Worked example: densities of states near the Fermi level of crystals of space group P3m1

In this example, 15 crystals of space group P3m1 are compared. Their densities of states near the Fermi level were calculated with LDA, using SIESTA. The structures were not relaxed in these calculations. They had already been relaxed with r2SCAN+rVV10. No calculation is needed for the mean atomic mass, since it follows from the formula of each crystal.

| crystal | DOS within 0.2 eV of the Fermi level (states/eV per atom) | mean atomic mass (u) |
|---|---|---|
| TaPt2Te3Se3 | 0.46 | 132 |
| Re2TeSe3 | 1.02 | 123 |
| TiPt2Te3Se3 | 0.44 | 118 |
| TaPt2Se4S2 | 0.30 | 106 |
| TaW2Se4S2 | 0.47 | 103 |
| Hf2TaSe4S2 | 0.32 | 102 |
| Sn2TeSe3 | 0.52 | 100 |
| TaSn2Se4S2 | 0.29 | 89 |
| HfSi3Ge2C2 | 0.29 | 54 |
| AlGa2SbN2 | 0.20 | 53 |
| HfSi2C3 | 0.30 | 45 |
| ZrSi3Ge2C2 | 0.30 | 43 |
| Si2SnC3 | 0.15 | 35 |
| Si2GeC3 | 0.16 | 27 |
| TiSi2C3 | 0.39 | 23 |

As a rule, crystals with a higher mean atomic mass are seen to have a higher density of states near the Fermi level as well, although there are exceptions. Not all crystals follow the trend, as TaSn2Se4S2 and TiSi2C3 show. The mean atomic mass is higher for TaSn2Se4S2 (89 u versus 23 u), but the density of states near the Fermi level of TaSn2Se4S2, 0.29 states/eV per atom, is lower than that of TiSi2C3, 0.39 states/eV per atom.

The lowest density of states near the Fermi level in this set, 0.15 states/eV per atom, belongs to Si2SnC3, and the highest density of states near the Fermi level, 1.02 states/eV per atom, belongs to Re2TeSe3. For the 4 crystals that contain tellurium, the density of states near the Fermi level averages 0.61 states/eV per atom. The remaining crystals average 0.29 states/eV per atom.